## Maximum atomic spin moment and maximum gap near the Fermi level across point defects in crystals that contain zirconium

This table lists the maximum atomic spin moment and maximum gap near the Fermi level of 6 point defects in crystals that contain zirconium. We calculate all values with optB88-vdW in SIESTA 5.4.2. All structures use geometries that r2SCAN relaxed beforehand.

| crystal | crystal structure | defect | max. spin moment of an atom (μB) | max. gap near the Fermi level (eV) |
|---|---|---|---|---|
| ZrMnO3 | R3c | Zr-on-Mn antisite, cell of 40 atoms | 4.40 | 1.124 |
| Ba4Zr2HfTiO12 | I4mm | 8.33% N | 0.75 | 1.657 |
| ZrMnF6 | Fm-3m | Mn vacancy, cell of 31 atoms | 3.97 | 1.704 |
| ZrTiPb2O6 | Pmm2 | 16.7% F | 0.83 | 2.349 |
| SrZrO3 | Pnma | In-doped, cell of 40 atoms | 0.09 | 3.723 |
| ZrSiO4 | I4_1/a | B-doped, cell of 60 atoms | 0.18 | 3.877 |

The table's largest maximum atomic spin moment belongs to the Zr-on-Mn antisite in ZrMnO3 (4.40 μB), its smallest to In-doped SrZrO3 (0.09 μB). A larger maximum gap near the Fermi level generally goes with a smaller maximum atomic spin moment in this table. Compare the Mn vacancy in ZrMnF6 with Ba4Zr2HfTiO12 with 8.33% N: the Mn vacancy in ZrMnF6 has a larger maximum gap near the Fermi level (1.704 eV against 1.657 eV), and still its maximum atomic spin moment is larger (3.97 μB against 0.75 μB).